Minimum direct gap, electron affinity and ionisation energy of films with (110) faces that contain nitrogen

Calculations with HSE06@PBE, run in GPAW, supply the minimum direct gap, electron affinity and ionisation energy of the 8 films with (110) faces that contain nitrogen in the table. We take the geometries from an earlier relaxation with LDA.

```
crystal         crystal structure                     film  minimum direct gap (eV)  electron affinity (eV)  ionisation energy (eV)
LiSi2N3(110)               Cmc2_1                    4.6 Å                      4.8                     1.6                   6.144
Si2N2O(110)                Cmc2_1                   18.7 Å                      5.5                     2.4                   7.674
AlN(110)              zinc blende                   13.8 Å                      4.2                     2.5                   6.533
Al2Ga3N5(110)                   –   8 Å, Al at the surface                      3.3                     3.3                   6.217
Si6PN5O3(110)                   –   14 Å, P at the surface                      3.0                     3.5                   6.420
GaN(110)                        –   8 Å, Ga at the surface                      2.9                     3.7                   6.586
Si6SbN5O3(110)                  –  14 Å, Sb at the surface                      2.5                     4.1                   5.342
Si6AsN5O3(110)                  –  14 Å, As at the surface                      2.3                     4.4                   5.955
```

- At the top of the range in electron affinity stands Si6AsN5O3(110) with 4.4 eV. At the bottom stands LiSi2N3(110) with 1.6 eV.
- The minimum direct gap and the electron affinity mostly move in opposite directions in this table.
- One exception involves Si2N2O(110) and LiSi2N3(110). Although Si2N2O(110) has the larger minimum direct gap, with 5.5 eV against 4.8 eV, its electron affinity of 2.4 eV is larger than that of LiSi2N3(110), 1.6 eV.
- Averaged over the 4 crystals that contain oxygen, the electron affinity comes to 3.6 eV, compared with 2.8 eV for the rest.